**Mean nearest-neighbour distance and density of crystals that contain vanadium**

Calculations with PBE, performed in CP2K 2026.2, provide the mean nearest-neighbour distance and density of the 18 crystals that contain vanadium gathered in the following table. The column for mean atomic mass is derived from the chemical formula rather than from the calculations.

```
crystal,structure,mean nearest-neighbour distance (Å),mean atomic mass (u),density (g/cm³)
V3Pb,Pm-3n,2.607,90.0,9.21
Hf3VCN3,Amm2,2.207,80.1,11.92
VFeSb,half-Heusler,2.520,76.2,7.70
Ta2VCN2,Amm2,2.017,75.5,11.27
Hf3VSi8,C222,2.576,67.6,7.32
TiV4Mo,F-43m,2.630,57.9,6.61
Ti3V3GaGe,R3,2.526,54.8,6.09
ZrTaVSi6,P2,2.557,54.6,6.16
TaNb3V2C6,C2/m,2.156,52.8,8.25
VAlCoCu,P4mm,2.492,50.1,6.73
NbVN2,Pmma,2.144,43.0,7.24
TiVSi3Ge,C2,2.533,42.6,5.04
Ti2VMoSi8,C222,2.506,38.9,4.75
V2N,I4_1/amd,1.946,38.6,5.94
VP2,C2/m,2.380,37.6,4.54
V2CdO6,C2/m,1.783,34.5,3.87
Y2VAlO7,Cm,1.837,33.4,3.85
VO2,I4_1/amd,1.929,27.6,4.15
```

In terms of density, the table spans from Y2VAlO7, at 3.85 g/cm³, up to Hf3VCN3, at 11.92 g/cm³. A higher density generally goes along with a higher mean atomic mass in this set. Among the departures from this tendency is NbVN2. Its density of 7.24 g/cm³ exceeds the 6.09 g/cm³ of Ti3V3GaGe, whereas its mean atomic mass (43.0 u) is lower than the 54.8 u found for Ti3V3GaGe. Comparing Ti3V3GaGe with NbVN2, the heavier atoms of Ti3V3GaGe would by themselves raise its density. Its volume per atom of 14.95 Å³, however, exceeds the 9.85 Å³ of NbVN2, and since density is the ratio of mass to volume, Ti3V3GaGe ends up the less dense. The comparison of TaNb3V2C6 with TiV4Mo gives a further case of this kind. With a density of 8.25 g/cm³, TaNb3V2C6 lies above TiV4Mo at 6.61 g/cm³, and still its mean atomic mass (52.8 u) is lower than that of TiV4Mo (57.9 u). Density is the mean atomic mass divided by the volume per atom, so heavier atoms can be offset by a larger volume. This is what happens for TiV4Mo, whose volume per atom is 14.55 Å³, compared with 10.62 Å³ for TaNb3V2C6, making TiV4Mo the less dense crystal. The 3 crystals that contain carbon have a mean density of 10.48 g/cm³, compared with 5.95 g/cm³ for the rest.